### Computed values of mean nearest-neighbour distance and density for crystals of three elements

The table below contains 14 crystals of three elements, together with their mean nearest-neighbour distance and density as calculated in UPET with PET-OMat-S. The column of mean atomic mass requires no calculation, as it is determined by the formula.

```
crystal          mean atomic mass (u)  mean nearest-neighbour distance (Å)  density (g/cm³)
MgAuBi (P4/nmm)                 143.4                                 2.89             9.63
WPb3S6 (Fm-3m)                   99.8                                 2.64             6.33
In5As4P (Cm)                     90.5                                 2.64             5.18
GdCo2Ni3 (Cmmm)                  75.2                                 2.49             9.07
TiCrSb (P-62m)                   73.9                                 2.68             6.96
Fe3NiN (Pm-3m)                   48.0                                 2.04             7.45
BaTiO3 (C222_1)                  46.6                                 2.09             5.61
NbVS4 (Cmmm)                     45.3                                 2.38             3.90
SrCrO2 (P4/mmm)                  42.9                                 2.19             4.96
Ti3MoS8 (Cmmm)                   41.3                                 2.37             3.52
AlGaO3 (R3c)                     28.9                                 1.90             5.12
Li2ZrN2 (P-3m1)                  26.6                                 2.12             4.31
FeSiO3 (C2/c)                    26.4                                 1.72             3.71
Li8PtO6 (R-3)                    23.1                                 1.94             4.43
```

The mean nearest-neighbour distance ranges from 1.72 Å for FeSiO3 to 2.89 Å for MgAuBi. In most cases, the crystals with a higher mean atomic mass are also those with a larger mean nearest-neighbour distance. One exception concerns Fe3NiN and Ti3MoS8. The mean atomic mass is higher for Fe3NiN (48.0 u) than for Ti3MoS8 (41.3 u), while the mean nearest-neighbour distance of Fe3NiN, at 2.04 Å, is smaller than that of Ti3MoS8, at 2.37 Å. A further exception is BaTiO3. Its mean atomic mass of 46.6 u is higher than the 42.9 u of SrCrO2, yet its mean nearest-neighbour distance, 2.09 Å, is smaller than that of SrCrO2 (2.19 Å).